### Calculated ionisation energy, mean nearest-neighbour distance, minimum direct gap and electron affinity across sheets that contain gallium

Here are 7 sheets that contain gallium with their ionisation energy, mean nearest-neighbour distance, minimum direct gap and electron affinity. None of these numbers were measured. They come from LDA calculations run in VASP.

| crystal | form | ionisation energy (eV) | mean nearest-neighbour distance (Å) | minimum direct gap (eV) | electron affinity (eV) |
|---|---|---|---|---|---|
| GaP | single layer | 5.54 | 2.2222 | 2.3 | 4.02 |
| GaS | 3 layers | 5.91 | 2.3098 | 2.1 | 4.16 |
| GaAs | single layer | 5.40 | 2.3107 | 1.1 | 5.14 |
| Ga3TeSeS | single layer | 5.68 | 2.4030 | 1.7 | 3.96 |
| GaSe | 2 layers | 5.58 | 2.4221 | 1.6 | 4.03 |
| GaSBr | single layer | 6.38 | 2.4264 | 1.4 | 5.05 |
| GaInSe2 | 2 layers | 5.61 | 2.5313 | 1.2 | 4.54 |

The electron affinity and the minimum direct gap tend to move in opposite directions. Where the electron affinity is larger, the minimum direct gap is usually smaller. GaP and Ga3TeSeS go against the trend. The electron affinity is 4.02 eV for GaP and 3.96 eV for Ga3TeSeS. But the minimum direct gap is 2.3 eV for GaP and 1.7 eV for Ga3TeSeS, so it is larger for GaP.